# Calculated density of states near the Fermi level and Fermi velocity for crystals that contain tantalum

Using VASP 6.6.1 with LDA+SOC, the density of states near the Fermi level and Fermi velocity were calculated for 6 crystals that contain tantalum, and the results are collected in the table below. Before these calculations, the crystal structures were relaxed with PBEsol, which is another method. The column with the mean atomic mass follows from the formula alone and is not a calculated result.

```
crystal   structure  mean atomic mass (u)  DOS within 0.2 eV of the Fermi level (states/eV per atom)  mean Fermi velocity (×10⁵ m/s)
TiTaAlRu       P4mm                  89.2                                                        1.1                            2.49
TaNbC2        P-6m2                  74.5                                                        0.4                            4.33
TaSiGe2         R3m                  88.6                                                        0.7                            2.71
TaNbP2        P-6m2                  84.0                                                        0.6                            3.44
TiTaAlRh       P4mm                  89.7                                                        0.6                            2.88
TaNbN2        P-6m2                  75.5                                                        0.2                            4.59
```

The Fermi velocity ranges from 2.49 ×10⁵ m/s for TiTaAlRu up to 4.59 ×10⁵ m/s for TaNbN2. On the whole, the density of states near the Fermi level tends to be lower where the Fermi velocity is higher. If the table is split, the 3 crystals that contain niobium give a mean Fermi velocity of 4.12 ×10⁵ m/s, and the remaining crystals give 2.69 ×10⁵ m/s.